Below are the minimum direct gaps of 15 crystals of space group P4mm that contain oxygen, as calculated using LDA in GPAW 26.7.0. Structural relaxation was carried out separately, with rev-vdW-DF2, prior to these calculations. The mean atomic mass column comes from the formula alone and involves no calculation.

```
crystal      mean atomic mass (u)  minimum direct gap (eV)
PbZrO3                         69                    2.519
HfPbO3                         87                    2.517
PbTiO3                         61                    2.160
ZnGeO2                         43                    2.007
SnPbO3                         75                    1.885
SnPbO2                         89                    1.808
ZnPbO2                         76                    1.790
LiAlO2                         16                    1.754
MgZnSnO3                       43                    1.643
ZnSn2O3                        58                    1.510
CdPb3O4                       100                    1.510
Zn2Ge3Sn3O8                    52                    1.127
Mg2CdPbO4                      54                    0.970
PtGeO2                         75                    0.867
Zn2Ge3Pb3O8                    69                    0.681
```

At the top of the range for minimum direct gap is PbZrO3, with 2.519 eV. At the bottom is Zn2Ge3Pb3O8, with 0.681 eV. For this set of crystals, knowing the mean atomic mass gives little guide to the minimum direct gap. ZnPbO2 and PtGeO2 are almost level on mean atomic mass, at 76 u and 75 u, yet the minimum direct gap is 1.790 eV for the one and 0.867 eV for the other. For the 4 entries that contain germanium, the mean minimum direct gap is 1.171 eV. The remaining entries have a mean of 1.824 eV.